### Computed elastic constant C44, elastic constant C12 and Young's modulus across crystals that contain germanium

We report the elastic constant C44, elastic constant C12 and Young's modulus of 19 crystals that contain germanium, calculated at the PBE level with VASP.

```
crystal                    C44 (GPa)  C12 (GPa)  Young's modulus (GPa)
Si2GeC3 (P3m1)                149.22         88                    396
GeO2 (P4_2/mnm)               130.09        142                    305
SrCaGe2O6 (P4/mmm)            132.27        103                    279
ZrGeN2 (R-3m)                  72.14         78                    234
HfGeO4 (I4_1/a)                67.65        157                    232
TiGeO3 (cubic perovskite)      75.11        116                    215
Fe3Ge (Cu3Au type)            107.37        155                    184
ZrGe2SnO6 (P4/mmm)             51.45        143                    178
Si3Ge (R3m)                    54.02         43                    144
Si3Ge (P-4m2)                  71.43         25                    144
SiGe (P6_3mc)                  44.41         39                    131
Ge7Sn (P-43m)                  47.30         36                     94
GeO2 (Fd-3m)                   49.17         96                     86
RbAlGeO4 (P6_3)                24.96         30                     79
Ca3GeS (Pm-3m)                 17.46          6                     65
GeSe (R3m)                     27.45         24                     59
GeSn3 (P-4m2)                  28.11         19                     57
GeSnS2 (R3m)                   25.83         24                     53
GePb (zinc blende)             20.75         28                     43
```

Across the set, Young's modulus spans 43 GPa (GePb) to 396 GPa (Si2GeC3). The data show a tendency for Young's modulus to be higher where elastic constant C44 is higher. An exception is GeSn3, whose elastic constant C44 of 28.11 GPa exceeds that of RbAlGeO4 (24.96 GPa), yet whose Young's modulus (57 GPa) is lower than that of RbAlGeO4 (79 GPa).